**Crystals that contain iodine and their computed volume per atom, band gap and electronic permittivity**

For 10 crystals that contain iodine, the following table gives the volume per atom, band gap and electronic permittivity. These values come from calculations with PBEsol, carried out in Quantum ESPRESSO 7.5.

| crystal | structure | volume per atom (Å³) | band gap (eV) | electronic relative permittivity |
|---|---|---|---|---|
| Ca2BiI | P3m1 | 38.9 | 1.4 | 6.42 |
| CaLi4Se2I2 | P4/mmm | 26.1 | 2.3 | 4.21 |
| LiI | rock salt | 25.7 | 4.3 | 4.34 |
| K4I3Cl | Pm-3m | 40.1 | 4.1 | 2.81 |
| CaMgAsI | Pmm2 | 35.7 | 1.0 | 5.51 |
| Cs2TeI6 | Fm-3m | 43.3 | 1.1 | 5.98 |
| TlI | CsCl type | 35.2 | 1.3 | 7.74 |
| CsRbIBr | P4/mmm | 48.5 | 3.8 | 2.74 |
| Na4HI3 | Pm-3m | 30.4 | 2.9 | 3.44 |
| RbI | CsCl type | 41.2 | 3.4 | 3.37 |

Crystals with a higher electronic permittivity tend to have a smaller band gap, although this is a tendency rather than a strict rule. Compare LiI with RbI: LiI has the higher electronic permittivity, 4.34 against 3.37, while its band gap of 4.3 eV is larger than the 3.4 eV of RbI. Ca2BiI and CaMgAsI also do not follow the pattern, since Ca2BiI has the higher electronic permittivity of the two, 6.42 to 5.51, while its band gap of 1.4 eV is larger than the 1.0 eV of CaMgAsI.